## Maximum gap near the Fermi level and distance to the site's neighbours for point defects in crystals that contain antimony: calculated values

Here we have 20 point defects in crystals that contain antimony. Their maximum gap near the Fermi level and distance to the site's neighbours were computed with PBEsol, using VASP.

```
crystal        crystal structure                             defect  max. gap near the Fermi level (eV)  mean distance to neighbours (Å)
BiSb3Te5Se                     –  Mg-doped, sheet, cell of 20 atoms                               0.729                            2.965
Bi2Sb2Te3S3                    –  Mg-doped, sheet, cell of 20 atoms                               0.667                            2.821
Al3Sb2As                    P3m1                           6.25% Si                               0.244                            2.438
Hf4CoIr3Sb4                P-43m         Te-doped, cell of 24 atoms                               1.052                            2.950
Mg6SbPN2                  P4/mmm                              25% O                               1.006                            2.161
LuNiSb              half-Heusler         Co-doped, cell of 24 atoms                               0.207                            2.659
Ca4Sb2Se                   P-6m2                           12.5% Sn                               0.259                            3.079
BiSbTe3                        –  Cl-doped, sheet, cell of 20 atoms                               0.494                            2.938
Al2SbAs                      R3m         Se-doped, cell of 28 atoms                               0.763                            2.550
Al2SbP                       R3m         Si-doped, cell of 28 atoms                               0.244                            2.409
K3Au3Sb2                    R-3m         Ba-doped, cell of 32 atoms                               0.861                            3.640
Al4SbAs2P                   P3m1         Ge-doped, cell of 32 atoms                               0.615                            2.436
Al3In3SbAs3P2               P31m         Sn-doped, cell of 36 atoms                               0.530                            2.697
Cs2AgSbCl6                 Fm-3m          S-doped, cell of 30 atoms                               0.995                            2.423
Sb2S3                          –                     8.33% I, sheet                               0.771                            3.153
Al2GaSb3                   I-4m2         Ge-doped, cell of 30 atoms                               0.626                            2.469
GaAlSb2                       Cm                           12.5% Si                               0.579                            2.447
Al5Sb2As2P                    Cm         Te-doped, cell of 30 atoms                               0.795                            2.719
ScBi2SbTe6                     –  Ga-doped, sheet, cell of 20 atoms                               0.706                            3.088
AlGa2SbAs2                  Imm2         Mg-doped, cell of 30 atoms                               0.414                            2.591
```

For these crystals, the maximum gap near the Fermi level does not follow the distance to the site's neighbours in any consistent way. Looking at the distance to the site's neighbours, Ba-doped K3Au3Sb2 sits at the top with 3.640 Å, while Mg6SbPN2 with 25% O is at the bottom with 2.161 Å. Averaged over the 9 crystals that contain aluminium, the distance to the site's neighbours is 2.528 Å, compared with 2.898 Å for the rest.